Table of ionisation energy, electron affinity and band gap for films that contain silicon

The table lists the ionisation energy, electron affinity and band gap of 6 films that contain silicon, calculated with PBE in Quantum ESPRESSO. These calculations start from structures relaxed with r2SCAN.

| crystal | crystal structure | film | ionisation energy (eV) | electron affinity (eV) | band gap (eV) |
|---|---|---|---|---|---|
| Cs2SiF6(110) | Fm-3m | 12.5 Å | 7.711 | 1.31 | 6.400 |
| ZrSiGe2O8(010) | Cmmm | 9.6 Å | 6.812 | 4.88 | 1.934 |
| SiO2(100) | P4_12_12 | 10.1 Å | 6.743 | 4.22 | 2.522 |
| ZnSiN2(11-20) | P3m1 | 9.1 Å | 5.040 | 3.94 | 1.097 |
| Si3Ge(110) | Cmcm | 12.7 Å, H-capped | 4.647 | 3.74 | 0.905 |
| SiGe(0001) | P-6m2 | 12.9 Å, H-capped | 4.338 | 3.62 | 0.716 |

- There is a tendency for the ionisation energy to be higher when the band gap is larger.
- SiO2(100) and ZrSiGe2O8(010) go against this tendency. SiO2(100) has the larger band gap (2.522 eV against 1.934 eV), yet its ionisation energy is lower: 6.743 eV against 6.812 eV.
- For the 3 entries that contain germanium, the mean ionisation energy comes to 5.266 eV. The other entries average 6.498 eV.
- Of all entries, Cs2SiF6(110) has the highest ionisation energy (7.711 eV) and SiGe(0001) the lowest ionisation energy (4.338 eV).